### Comparing elastic constant C12 and elastic constant C44 in crystals that contain hydrogen

Each row is one of 11 crystals that contain hydrogen, with its elastic constant C12 and elastic constant C44 as calculated with PET-MAD-S 1.6 in UPET.

```
crystal	structure	C12 (GPa)	C44 (GPa)
CsNaGeH6	F-43m	18.89	6.7
ScZn2Te3H	P-6m2	49.13	18.3
ZrHfH4	R-3m	86.08	23.5
HfTiH4	R-3m	110.63	24.2
Na4LiH5	I4/mmm	3.72	25.0
Li4PH	I4_1/a	18.46	27.5
CaH2	fluorite	21.29	29.7
YZrHCl	R3m	52.63	37.2
MgH2	rutile	39.06	39.6
GaIn2H9	P-3m1	28.86	43.0
LiSrH3	cubic perovskite	9.61	51.7
```

Sorting these crystals by elastic constant C44 tells us nothing clear about their elastic constant C12. The 3 crystals that contain lithium have a mean elastic constant C12 of 10.60 GPa, and the rest a mean of 50.82 GPa. Nothing in the table has an elastic constant C12 above that of HfTiH4, 110.63 GPa, or below that of Na4LiH5, 3.72 GPa.